## Calculated density, density of states near the Fermi level and volume per atom of crystals that contain tin

Set: 10 crystals that contain tin. Quantities: density, density of states near the Fermi level and volume per atom. Source: PBEsol calculations in VASP 6.6.1.

```
crystal                    density (g/cm³)  DOS within 0.2 eV of the Fermi level (states/eV per atom)  volume per atom (Å³)
SrSnS3 (cubic perovskite)              4.1                                                       0.43                 24.66
SiGe5Sn4 (R3m)                         5.3                                                       0.11                 27.11
Sn2SeS (P3m1)                          5.5                                                       0.13                 26.32
GeSn (R-3m)                            5.6                                                       0.18                 28.58
SrSnTe3 (P6_3/mmc)                     6.0                                                       0.69                 32.83
Sc2AuSn (F-43m)                        8.2                                                       1.95                 20.43
CoNiSn4 (P4/mmm)                       8.5                                                       0.39                 19.34
In2Ag2Sn (Cm)                          8.7                                                       0.36                 21.45
Cu5Sn (C2)                             9.3                                                       0.29                 12.99
CoCu2Ag3Sn2 (R3m)                      9.7                                                       0.58                 15.95
```

A larger volume per atom usually goes with a lower density in this table. SrSnTe3 goes against this. Its volume per atom is larger than that of SrSnS3 (32.83 Å³ against 24.66 Å³). Yet its density is higher (6.0 g/cm³ against 4.1 g/cm³). Density equals mean atomic mass divided by volume per atom. SrSnTe3 has more volume per atom than SrSnS3. But its atoms are heavier on average, 117.83 u against 60.50 u. So SrSnTe3 is denser. The density spans from 4.1 g/cm³ for SrSnS3 to 9.7 g/cm³ for CoCu2Ag3Sn2.